The work function and density of states near the Fermi level of films with (11-20) faces

None of the numbers in this table were measured. They are the work function and density of states near the Fermi level of 9 films with (11-20) faces, computed with PBE in VASP 6.6.1. The atomic positions and cell shapes come from an earlier relaxation with PBEsol, a different method from the one used for the values themselves.

```
crystal            crystal structure                    film  work function (eV)  DOS within 0.2 eV of the Fermi level (states/eV per atom)
YSi2(11-20)                   P6/mmm                   6.1 Å               4.011                                                        0.4
TaC(11-20)                   WC type                  10.6 Å               4.060                                                        0.6
AlAgAu(11-20)                    R3m                   4.4 Å               4.602                                                        0.5
TaVC(11-20)                     P3m1                   7.5 Å               3.565                                                        0.8
AlAs(11-20)                        –  9 Å, As at the surface               5.070                                                        0.3
NbN(11-20)                   WC type                   8.8 Å               4.059                                                        0.6
TaNbC(11-20)                    P3m1                   7.8 Å               3.497                                                        0.6
NiSe(11-20)                      R3m                   9.8 Å               4.948                                                        0.5
CoNiSi2Ge2(11-20)               R-3m                   3.9 Å               4.476                                                        0.5
```

- The work function ranges from 3.497 eV for TaNbC(11-20) up to 5.070 eV for AlAs(11-20).
- Crystals with a higher density of states near the Fermi level tend to have a smaller work function.
- The tendency does not hold everywhere. Compared with YSi2(11-20), TaC(11-20) has a higher density of states near the Fermi level (0.6 states/eV per atom against 0.4 states/eV per atom) but a larger work function (4.060 eV against 4.011 eV).
- On average, the work function is 3.707 eV for the 3 crystals that contain tantalum and 4.528 eV for the remaining ones.